Below are 9 crystals of space group C2/m. The columns give their volume per atom, formation energy and maximum atomic spin moment. These values come from PBE+U calculations in VASP. Mean atomic mass is taken from the formula. It is not part of the computed results.

| crystal | volume per atom (Å³) | mean atomic mass (u) | formation energy (eV/atom) | max. spin moment of an atom (μB) |
|---|---|---|---|---|
| Eu3Ga7Cu4 | 19.39 | 85.58 | −0.324 | 6.73 |
| Ca2Eu2Ni3B5 | 18.47 | 51.18 | 0.137 | 6.66 |
| CsNa7Co2O6 | 16.56 | 31.73 | −1.485 | 2.56 |
| K2LiFe3F12 | 15.74 | 26.70 | −2.832 | 4.42 |
| VWBiO6 | 13.72 | 59.97 | −2.072 | 1.94 |
| NaVOF3 | 13.62 | 24.49 | −2.923 | 1.09 |
| Na3Ni2SbO6 | 11.23 | 33.68 | −1.800 | 1.77 |
| VMn3Cu4O8 | 10.97 | 37.37 | −1.476 | 4.51 |
| NaLi3Ni4O8 | 8.98 | 25.41 | −1.472 | 1.75 |

The volume per atom mostly grows with the maximum atomic spin moment. A few crystals may break this pattern. Compare VMn3Cu4O8 with VWBiO6. The maximum atomic spin moment is larger for VMn3Cu4O8, at 4.51 μB against 1.94 μB. The volume per atom of VMn3Cu4O8, 10.97 Å³, is nevertheless smaller than that of VWBiO6, 13.72 Å³.